Calculated mean nearest-neighbour distance, density of states near the Fermi level, surface energy and work function for 9 films with (100) faces that contain molybdenum follow. Method: PBE, program: VASP.

```
crystal       crystal structure    film  mean nearest-neighbour distance (Å)  DOS within 0.2 eV of the Fermi level (states/eV per atom)  surface energy (J/m²)  work function (eV)
WMoN2(100)                 Pnnm   4.9 Å                                 2.08                                                        0.4                   1.63                4.60
NbMoSi4(100)               Cmmm   9.2 Å                                 2.59                                                        0.6                   2.03                4.11
W2MoSi6(100)               C2/m  15.7 Å                                 2.58                                                        0.3                   2.43                4.48
TiMo(100)                  Cmmm  11.1 Å                                 2.62                                                        1.4                   2.44                3.67
Ni2WMo2(100)               C2/m   4.0 Å                                 2.56                                                        1.1                   2.56                4.75
NbMo2(100)                 Fmmm   6.4 Å                                 2.61                                                        1.4                   3.18                3.78
TaMo(100)                  Cmmm   9.7 Å                                 2.70                                                        1.3                   3.22                3.87
NbWMo(100)                 Fmm2   4.8 Å                                 2.56                                                        1.4                   3.24                3.85
WMo(100)                   Cmmm   9.5 Å                                 2.66                                                        1.0                   3.59                4.01
```

Crystals with a higher density of states near the Fermi level mostly have a smaller work function. Ni2WMo2(100) and NbMoSi4(100) break the pattern. Density of states near the Fermi level: 1.1 states/eV per atom for Ni2WMo2(100), 0.6 states/eV per atom for NbMoSi4(100). Work function: 4.75 eV for Ni2WMo2(100), 4.11 eV for NbMoSi4(100), so the work function of Ni2WMo2(100) is larger.